# Band gaps for a set of crystals that contain phosphorus

For 13 crystals that contain phosphorus, the band gaps were calculated with VASP at the HSE06 level and are given in the table. The geometries were taken from earlier relaxations with r2SCAN. The column of mean atomic mass is derived from the formula of each crystal rather than calculated.

```
crystal,structure,mean atomic mass (u),band gap (eV)
Pt2Sb2PCl,P2_1,116.68,0.0
Au2As2P,C2/m,114.95,0.4
Ga2In4As3P3,P3m1,76.37,0.8
RhPSe,P2_13,70.95,1.9
In2PN,Pmc2_1,68.66,0.2
Zn3CuSiSn3P8,C2,55.73,0.0
Ca2Cu2AsP,P-6m2,52.19,0.5
ZnGeP2,I-42d,49.99,1.9
Al3GaIn2P6,P3m1,47.18,2.0
GaB2SbP2,P3m1,45.84,0.9
Al3AsP2,Imm2,36.30,2.2
Zn2PHO5,P-1,26.97,5.4
Al2PN,Pmc2_1,24.74,1.4
```

For most crystals in the table, a higher mean atomic mass corresponds to a smaller band gap. Ga2In4As3P3 has a higher mean atomic mass than Zn3CuSiSn3P8 (76.37 u against 55.73 u), but its band gap is larger (0.8 eV against 0.0 eV). Not all of these crystals are necessarily possible to make, and this is not shown by calculations of this kind. Some exist only on paper.